**Table of minimum direct gap and volume per atom for crystals of two elements**

The values in the following table are minimum direct gap and volume per atom for 9 crystals of two elements, all computed with PBE+D4 in CP2K.

```
crystal             minimum direct gap (eV)  volume per atom (Å³)
MgTe (NiAs type)                        1.9                  26.3
GaSe (P6_3/mmc)                         0.8                  24.6
RbI (rock salt)                         3.9                  50.4
NaF (rock salt)                         6.1                  13.0
Al2Se3 (R3)                             1.2                  24.3
CuCl (zinc blende)                      0.5                  19.4
LiH (rock salt)                         3.1                   7.9
GaP (zinc blende)                       1.8                  20.2
BAs (zinc blende)                       3.3                  13.6
```

The largest minimum direct gap in the table belongs to NaF (6.1 eV), the smallest to CuCl (0.5 eV). Knowing the volume per atom of a crystal here says little about its minimum direct gap.